The following table holds calculated change in volume per atom and density of states near the Fermi level for 13 point defects in crystals that contain scandium. The calculations used r2SCAN and were run in VASP 6.6.1.

| crystal | crystal structure | defect | change in volume (%) | DOS within 0.4 eV of the Fermi level (states/eV per atom) |
|---|---|---|---|---|
| Sc | fcc | Hf-doped, cell of 27 atoms | -0.67 | 1.7 |
| ScH2 | fluorite | 6.25% O | 2.18 | 0.2 |
| Sc2Al | P6_3/mmc | 8.33% In | 0.70 | 1.0 |
| ScIr2 | cubic Laves | Y-doped, cell of 24 atoms | 0.96 | 0.8 |
| Sc5Ta5Ge6 | Pm | 16.7% Bi | 3.88 | 0.6 |
| ScZr2InN4 | R3m | Al-doped, cell of 32 atoms | -2.07 | 0.2 |
| ScN | rock salt | S-doped, cell of 32 atoms | 3.13 | 0.1 |
| Sc3TiN4 | Pm-3m | 8.33% Cd | 1.24 | 0.2 |
| Sc5Pb3 | P6_3/mcm | Bi-doped, cell of 32 atoms | 0.02 | 0.7 |
| YSc6N7 | R-3m | 4.76% O | -0.25 | 0.1 |
| ScAl | CsCl type | Hf-doped, cell of 32 atoms | -0.33 | 0.5 |
| ScS | rock salt | 12.5% Se | 2.13 | 0.5 |
| Sc3InN | Pm-3m | P-doped, cell of 40 atoms | 3.68 | 0.5 |

Knowing the density of states near the Fermi level of a crystal here says little about its change in volume per atom. Taking the 5 crystals that contain nitrogen as a group, their mean density of states near the Fermi level is 0.2 states/eV per atom, against 0.8 states/eV per atom for all others.